## Calculated volume per atom, density of states near the Fermi level and lattice parameter c of crystals of space group R32 that contain tin

The table lists the volume per atom, density of states near the Fermi level and lattice parameter c of 6 crystals of space group R32 that contain tin. All values were calculated with r2SCAN in the unnamed code.

| crystal | volume per atom (Å³) | DOS within 0.2 eV of the Fermi level (states/eV per atom) | c (Å) |
|---|---|---|---|
| Ni5Sn | 11.86 | 1.265 | 12.5978 |
| Cu5Sn | 13.14 | 0.270 | 12.9384 |
| Pd5Sn | 15.63 | 0.583 | 13.8766 |
| Ag5Sn | 18.23 | 0.271 | 14.4692 |
| Au5Sn | 18.39 | 0.264 | 14.5224 |
| In5Sn | 26.64 | 0.476 | 16.0871 |

Here the lattice parameter c and the volume per atom give the same order, without exception. Going down the group in Cu5Sn 12.9384 Å, Ag5Sn 14.4692 Å, Au5Sn 14.5224 Å, the lattice parameter c rises step by step. The lattice parameter c ranges from 12.5978 Å for Ni5Sn to 16.0871 Å for In5Sn.